The table below lists the mean nearest-neighbour distance and formation energy of 8 crystals that contain nickel, all calculated with PBEsol in the unnamed code.

\begin{tabular}{lrrr}
\hline
crystal & structure & mean nearest-neighbour distance (Å) & formation energy (eV/atom) \\
\hline
Ni3S2 & R32 & 2.2155 & -0.4722 \\
Ni2TeSe & P-4m2 & 2.3075 & -0.1217 \\
VNiSi & half-Heusler & 2.3471 & -0.3643 \\
Al3CoNiCu & Amm2 & 2.3971 & -0.3362 \\
Fe2Ni3 & R-3m & 2.4633 & -0.0051 \\
ScZnNi & Cmcm & 2.5400 & -0.4911 \\
MnFeNi3Pd3 & Pmmm & 2.5443 & -0.0896 \\
ZrAlInNi2 & Cmmm & 2.5737 & -0.3771 \\
\hline
\end{tabular}

The mean nearest-neighbour distance spans from 2.2155 Å for Ni3S2 up to 2.5737 Å for ZrAlInNi2. Knowing the formation energy of a crystal here tells you little about its mean nearest-neighbour distance.